## Maximum zone-centre phonon frequency without LO shift, lattice parameter c and volume per atom for crystals of the WC type

This page gathers maximum zone-centre phonon frequency without LO shift, lattice parameter c and volume per atom for 7 crystals of the WC type. None of these numbers are measured. They come from r2SCAN calculations run in VASP.

| crystal | max. phonon at Γ, no LO shift (cm⁻¹) | c (Å) | volume per atom (Å³) |
|---|---|---|---|
| AgSn | 128 | 4.5720 | 22.19 |
| HfTe | 179 | 3.8424 | 23.35 |
| ZrSe | 235 | 3.6271 | 20.13 |
| MnCo | 318 | 3.9137 | 10.10 |
| TiS | 377 | 3.2151 | 14.86 |
| NbC | 500 | 2.8645 | 11.59 |
| VN | 604 | 2.6410 | 8.55 |

HfTe comes out on top in volume per atom, at 23.35 Å³, while VN sits at the bottom with 8.55 Å³. Crystals with a higher maximum zone-centre phonon frequency without LO shift tend to have a smaller volume per atom, though not in every case. The tendency does not hold for HfTe and AgSn. The maximum zone-centre phonon frequency without LO shift of HfTe is 179 cm⁻¹ and that of AgSn is 128 cm⁻¹, but the volume per atom of HfTe (23.35 Å³) is larger than that of AgSn (22.19 Å³).